### Calculated substitution energy, change in volume per atom and distance to the site's neighbours for point defects in crystals that contain phosphorus

For 15 point defects in crystals that contain phosphorus, the table gives the substitution energy, change in volume per atom and distance to the site's neighbours as calculated with PBE in VASP 6.6.1.

| crystal | crystal structure | defect | substitution energy (eV) | change in volume (%) | mean distance to neighbours (Å) |
|---|---|---|---|---|---|
| Al4SbAsP2 | R3m | Si-doped, cell of 32 atoms | 0.4 | -2.0 | 2.43 |
| In2PN | P3m1 | Zn-doped, cell of 36 atoms | 0.6 | -1.6 | 2.29 |
| Al3InAs2P2 | Pm | Si-doped, +2.4% biaxial strain in the (001) plane, cell of 32 atoms | 2.0 | 0.1 | 2.52 |
| K2PH4N | Pm | Ba-doped, cell of 32 atoms | -0.2 | 0.3 | 3.34 |
| InBP2 | R3m | Se-doped, cell of 28 atoms | 0.4 | 0.4 | 2.08 |
| ZnGeAsP | R3m | Al-doped, cell of 28 atoms | -0.6 | 0.5 | 2.43 |
| ZrRuP | P-62m | Au-doped, cell of 27 atoms | 1.4 | 1.2 | 2.84 |
| ZnSnAsP | Pmm2 | Cd-doped, cell of 32 atoms | 0.4 | 1.5 | 2.60 |
| Al5GaP3N3 | Cm | Sc-doped, cell of 36 atoms | -1.0 | 1.5 | 2.15 |
| AlIn2As2P | P3m1 | Pb-doped, cell of 24 atoms | 1.3 | 2.2 | 2.76 |
| GaIn2P3 | P3m1 | Pb-doped, cell of 24 atoms | 1.4 | 2.2 | 2.69 |
| GaInAsP | R3m | Sn-doped, cell of 32 atoms | 1.8 | 2.3 | 2.70 |
| Sb2AsPO10 | C2 | Bi-doped, cell of 28 atoms | 2.2 | 2.8 | 2.14 |
| GaPO4 | I-4 | Ge-doped, cell of 30 atoms | 5.2 | 3.3 | 1.76 |
| Ga2PN | P-4m2 | S-doped, cell of 32 atoms | -1.2 | 3.8 | 2.48 |

Looking at the distance to the site's neighbours column, the largest value belongs to Ba-doped K2PH4N (3.34 Å) and the smallest to Ge-doped GaPO4 (1.76 Å). The distance to the site's neighbours and the change in volume per atom show no clear relation in this table. With almost equal distance to the site's neighbours, 2.52 Å for Si-doped Al3InAs2P2 and 2.48 Å for S-doped Ga2PN, the two crystals still differ clearly in change in volume per atom, 0.1 % against 3.8 %. Defect energies in this section assume neutral defects and atoms exchanged with the pure elements.